## Crystals that contain scandium: bulk modulus, Poisson's ratio and Debye temperature

Calculated with PBEsol in the unnamed plane-wave code: bulk modulus, Poisson's ratio and Debye temperature of 11 crystals that contain scandium.

| crystal | structure | bulk modulus (GPa) | Poisson's ratio | elastic Debye temperature (K) |
|---|---|---|---|---|
| Sc3AlN4 | Pmmm | 219.97 | 0.2012 | 926.87 |
| YScAlN3 | P3m1 | 202.93 | 0.2488 | 730.40 |
| ScHfTaO6 | P4_2nm | 213.40 | 0.2978 | 522.84 |
| YSc2F9 | Cmmm | 88.60 | 0.3175 | 468.93 |
| ScNi2 | cubic Laves | 159.40 | 0.3051 | 455.82 |
| Sc2TaNbRu4 | P4/mmm | 218.79 | 0.2946 | 424.28 |
| Sc5As4Se | I4/m | 92.87 | 0.2321 | 421.70 |
| ScInN2 | Pmn2_1 | 141.44 | 0.3535 | 402.74 |
| ScIn3N4 | R3m | 138.78 | 0.3408 | 384.41 |
| ScPdSb | half-Heusler | 111.37 | 0.3014 | 320.23 |
| ScGaP2O8 | P-4 | 16.59 | 0.2019 | 285.78 |

Mostly, the bulk modulus is higher in crystals whose Debye temperature is higher. Against the trend, YSc2F9 has a higher Debye temperature than ScInN2, 468.93 K against 402.74 K, and a bulk modulus that is lower, 88.60 GPa against 141.44 GPa. Likewise, YScAlN3 does not follow the rule when set against Sc2TaNbRu4. Its Debye temperature is higher (730.40 K against 424.28 K), but its bulk modulus is lower (202.93 GPa against 218.79 GPa). Of all entries, Sc3AlN4 shows the highest bulk modulus (219.97 GPa) and ScGaP2O8 the lowest (16.59 GPa). Nearly equal Debye temperature (424.28 K for Sc2TaNbRu4, 421.70 K for Sc5As4Se) comes here with clearly different bulk modulus, 218.79 GPa against 92.87 GPa.